The table lists volume per atom, bulk modulus and shear modulus for 16 crystals of three elements. All values were calculated at the PET-OMAD-S level with UPET 0.3.1.

```
crystal    structure  volume per atom (Å³)  bulk modulus (GPa)  shear modulus (GPa)
Al4Sb3As        Amm2                27.499                  53                 30.1
AlIn4As5       I-4m2                27.098                  55                 25.9
Al3Sb2As        Imm2                26.893                  56                 30.9
Zn3BeSe4       P-43m                20.895                  65                 33.5
In2Au3Sn        C2/m                20.786                  81                  9.9
ZnSiP2         I-42d                18.719                  90                 52.8
Ta3Nb3Pb2        R32                18.688                 159                 39.8
Si2Ge2C           Cm                16.541                 108                 66.2
Si2GeC         P-4m2                14.976                 123                 64.0
TaCuRu2      Heusler                13.942                 240                 73.1
Mo3Si5Ge          Cm                13.525                 196                152.5
Sc2AlC2       I4/mmm                13.521                 127                 98.0
YTaC2           R-3m                12.818                 220                162.8
MgSb2O6         C2/m                12.501                  98                 46.7
Zr3CN2          Immm                12.098                 232                144.9
MoSiO5          Amm2                11.300                 219                 84.8
```

- The largest volume per atom in the table belongs to Al4Sb3As, at 27.499 Å³. The smallest belongs to MoSiO5, at 11.300 Å³.
- On the whole, the volume per atom is smaller in crystals whose bulk modulus is higher.
- An example against the trend: Ta3Nb3Pb2 has a bulk modulus of 159 GPa, MgSb2O6 one of 98 GPa. The volume per atom of Ta3Nb3Pb2 is 18.688 Å³, which is larger than 12.501 Å³ for MgSb2O6.
- Averaged over the 3 crystals that contain arsenic, the volume per atom is 27.163 Å³. For the rest it is 15.408 Å³.